### Table of elastic constant C12, density and shear modulus for crystals of four elements

For 11 crystals of four elements, the table gives elastic constant C12, density and shear modulus as calculated with PET-OMat-S in UPET 0.3.1. The formula alone fixes the mean atomic mass, so it is not a result of the calculations.

| crystal | C12 (GPa) | density (g/cm³) | mean atomic mass (u) | shear modulus (GPa) |
|---|---|---|---|---|
| YGaIn2O6 (P-6m2) | 143.9 | 5.928 | 48.43 | 46.29 |
| AlGa5Sb3As3 (R3) | 32.9 | 4.954 | 80.47 | 29.77 |
| MgTi2CoO6 (R3) | 142.3 | 4.325 | 27.50 | 73.04 |
| MgCd2CuS4 (P3m1) | 46.7 | 3.939 | 55.11 | 15.56 |
| TiWCN (P3) | 201.0 | 9.808 | 64.43 | 135.87 |
| Y6AlGaC2 (P4/mmm) | 28.7 | 4.703 | 65.42 | 64.50 |
| VGeSnC (P-4m2) | 43.2 | 5.682 | 63.57 | 17.57 |
| Mo3GeSnC3 (P3m1) | 141.7 | 6.805 | 64.40 | 27.86 |
| Ti6AlBSb (P-6) | 75.5 | 5.065 | 49.64 | 75.70 |
| Cr2Mo2CN3 (P3m1) | 159.9 | 7.843 | 43.74 | 205.60 |
| LaTi2PbO6 (R32) | 169.4 | 7.134 | 53.78 | 31.10 |

The density mostly rises with the elastic constant C12: a higher elastic constant C12 tends to mean a higher density. One exception is MgTi2CoO6. Its elastic constant C12 is higher than that of VGeSnC, 142.3 GPa against 43.2 GPa, but its density is lower, 4.325 g/cm³ against 5.682 g/cm³. For the 3 crystals that contain aluminium, the mean elastic constant C12 is 45.7 GPa. For the rest it is 131.0 GPa.